Here 8 crystals that contain ruthenium are compared by their density of states near the Fermi level and Fermi velocity, each value calculated with r2SCAN+SOC as implemented in the unnamed code. All geometries come from an earlier relaxation with PBEsol.

```
crystal            DOS within 0.2 eV of the Fermi level (states/eV per atom)  mean Fermi velocity (×10⁵ m/s)
ZnPdRuPb (P4mm)                                                         0.40                            4.95
RuW (R-3m)                                                              0.86                            5.72
TiAlRu2 (Heusler)                                                       0.84                            3.39
TiRu2Mo (P4/mmm)                                                        0.69                            4.67
Ta2RuW (P4/mmm)                                                         0.33                            3.98
TiRu2W (P4/mmm)                                                         0.66                            4.67
TiNbRu2 (P4/mmm)                                                        0.67                            3.79
TiTaRu2 (P4/mmm)                                                        0.70                            3.49
```

For this set, knowing Fermi velocity tells us little about density of states near the Fermi level. Among the crystals, 5 contain titanium. Their mean density of states near the Fermi level is 0.71 states/eV per atom, while that of the others is 0.53 states/eV per atom.